For 9 elemental crystals, transverse speed of sound and mean nearest-neighbour distance were calculated with revPBE using SIESTA. The results are listed below.

```
crystal,transverse speed of sound (km/s),mean nearest-neighbour distance (Å)
Co (fcc),3.1,2.51
Cu (fcc),2.3,2.59
V (bcc),2.5,2.62
Mo (bcc),3.5,2.75
W (bcc),2.8,2.77
Al (hcp),3.0,2.84
Ta (bcc),2.0,2.88
Ag (fcc),1.6,2.97
Mg (hcp),3.4,3.19
```

At the top of the transverse speed of sound range is Mo with 3.5 km/s. At the bottom is Ag with 1.6 km/s. Knowing transverse speed of sound gives no clear indication of mean nearest-neighbour distance for these crystals.